Selected crystals of space group Pc and their calculated volume per atom and lattice parameter c

For 12 crystals of space group Pc, the volume per atom and lattice parameter c given here were obtained from calculations with HSE06, performed in VASP 6.6.1.

| crystal | volume per atom (Å³) | c (Å) |
|---|---|---|
| HfTiSe4 | 21.336 | 6.51 |
| SnSeS | 31.695 | 6.64 |
| ZnSiSbAs | 24.436 | 7.04 |
| Ga2Cu2Te3S | 25.156 | 7.09 |
| Na2AlGaTe4 | 34.115 | 7.37 |
| AlGaCu2Te4 | 27.636 | 7.38 |
| Li2AlGaTe4 | 29.934 | 7.43 |
| SnPbTeSe | 32.314 | 7.48 |
| AlGaAg2Te4 | 30.834 | 7.55 |
| InAgTeSe | 31.170 | 7.64 |
| MgAs3P | 22.366 | 7.91 |
| CdCu2SnSe2S2 | 23.107 | 8.11 |

No evident connection between the lattice parameter c and the volume per atom can be discerned in these data. The lattice parameter c ranges from 6.51 Å for HfTiSe4 to 8.11 Å for CdCu2SnSe2S2.